### Crystals that contain arsenic: minimum direct gap and effective electron mass

Below, the table shows the minimum direct gap and effective electron mass of 6 crystals that contain arsenic, as we calculate them with TASK in VASP 6.6.1. We first relax all structures with PBEsol and then carry out the calculations on them. The formula of each crystal fixes its mean atomic mass, so this column is not a result of the calculations.

| crystal | structure | minimum direct gap (eV) | electron mass (mₑ) | mean atomic mass (u) |
|---|---|---|---|---|
| B3AsP2 | Pmm2 | 1.49 | 0.285 | 28 |
| Al3In2As4P | Imm2 | 2.28 | 0.184 | 64 |
| Sr3As2 | Fdd2 | 2.49 | 0.353 | 83 |
| Sr3As2 | Immm | 1.66 | 0.325 | 83 |
| Sr3As2 | P-3m1 | 2.17 | 0.428 | 83 |
| Sr3As2 | R-3c | 2.58 | 0.288 | 83 |

Crystals with a higher mean atomic mass tend to have a larger effective electron mass as well. Al3In2As4P does not follow this trend. Its mean atomic mass is higher than that of B3AsP2 (64 u against 28 u), but its effective electron mass is smaller (0.184 mₑ against 0.285 mₑ). Sr3As2 (P-3m1) has the largest effective electron mass in the table (0.428 mₑ), and Al3In2As4P has the smallest effective electron mass (0.184 mₑ).